Below are transverse speed of sound and lattice parameter c of 7 crystals of space group I-42d that contain tellurium. All values come from LDA calculations run in SIESTA.

| crystal | transverse speed of sound (km/s) | c (Å) |
|---|---|---|
| MgCdTe2 | 1.634 | 12.806 |
| TlCuTe2 | 1.532 | 12.543 |
| GaAuTe2 | 1.591 | 12.192 |
| AlAuTe2 | 1.639 | 12.170 |
| AlAgTe2 | 1.817 | 12.029 |
| GaAgTe2 | 1.750 | 12.063 |
| AgInTe2 | 1.561 | 12.666 |

AlAgTe2 has the highest transverse speed of sound (1.817 km/s), TlCuTe2 the lowest (1.532 km/s). In most cases a higher transverse speed of sound comes with a smaller lattice parameter c.

MgCdTe2 and TlCuTe2 run against this: MgCdTe2 has the higher transverse speed of sound (1.634 km/s against 1.532 km/s), yet its lattice parameter c is larger, 12.806 Å against 12.543 Å. The mean transverse speed of sound is 1.709 km/s among the 3 crystals that contain silver and 1.599 km/s among the rest.